## Minimum direct gaps across crystals of three elements

For 13 crystals of three elements, the table gives minimum direct gaps. Everything in it was computed with PBE+D3 in GPAW 26.7.0. The atomic positions and cells were relaxed with PBE+D3(BJ) first, and the calculations here were run on those structures. The values for mean atomic mass follow from the formula alone and weren't calculated.

```
crystal,structure,mean atomic mass (u),minimum direct gap (eV)
B6PN5,P-6m2,13.8,0.508
Al6PN5,P-6m2,21.9,1.455
Si4PbC7,P-6,33.6,0.229
Ga6PN5,P-6m2,43.3,0.257
ZnSnS3,P3m1,56.1,0.857
ZnSnS3,R3c,56.1,0.476
Mg2SnBr6,C2/m,71.9,3.118
CdHgCl4,C2/m,75.8,2.653
ZnPbSe2,P-6m2,107.6,0.203
GaInTe2,P-6m2,109.9,0.317
CdHg3Br8,P-42m,112.8,1.553
AgBiSe2,P3m1,118.7,1.091
PbBi4Te7,P-3m1,161.4,0.318
```

Of all the crystals listed, Mg2SnBr6 has the largest minimum direct gap and ZnPbSe2 the smallest minimum direct gap: 3.118 eV and 0.203 eV, respectively. In this set, knowing the minimum direct gap doesn't tell you much about the mean atomic mass.